**Table of distance to the site's neighbours and change in volume per atom for point defects in crystals that contain arsenic**

The table lists the distance to the site's neighbours and change in volume per atom of 9 point defects in crystals that contain arsenic, as calculated with PET-OMat-S+D3(BJ) in UPET.

```
crystal       crystal structure                      defect  mean distance to neighbours (Å)  change in volume (%)
B2SbAs                      R3m  Ge-doped, cell of 28 atoms                             2.08                  −1.9
Ga6AsP5                    P3m1                    6.67% Si                             2.36                   0.6
AlGaIn2SbAs3                 Pm  Fe-doped, cell of 32 atoms                             2.43                  −0.9
Ga3In2As5                   R3m  Zn-doped, cell of 30 atoms                             2.43                  −2.1
AlGaInAs3                  P3m1                      25% Si                             2.44                   0.1
AlGa2In2As5                 R3m  Zn-doped, cell of 40 atoms                             2.47                  −0.3
GaAs                zinc blende  Se-doped, cell of 32 atoms                             2.57                   0.7
Al2In3As5                    Cm  Te-doped, cell of 30 atoms                             2.82                   1.8
GaIn3Sb2As2                P3m1  Pb-doped, cell of 32 atoms                             2.84                   2.0
```

Values of change in volume per atom extend from −2.1 %, calculated for Zn-doped Ga3In2As5, up to 2.0 %, calculated for Pb-doped GaIn3Sb2As2. In most cases, the distance to the site's neighbours is larger where the change in volume per atom is larger. The tendency is not followed by Ga6AsP5 with 6.67% Si and Zn-doped AlGa2In2As5. Although the change in volume per atom of Ga6AsP5 with 6.67% Si is larger (0.6 % against −0.3 %), its distance to the site's neighbours is smaller than that of Zn-doped AlGa2In2As5 (2.36 Å against 2.47 Å).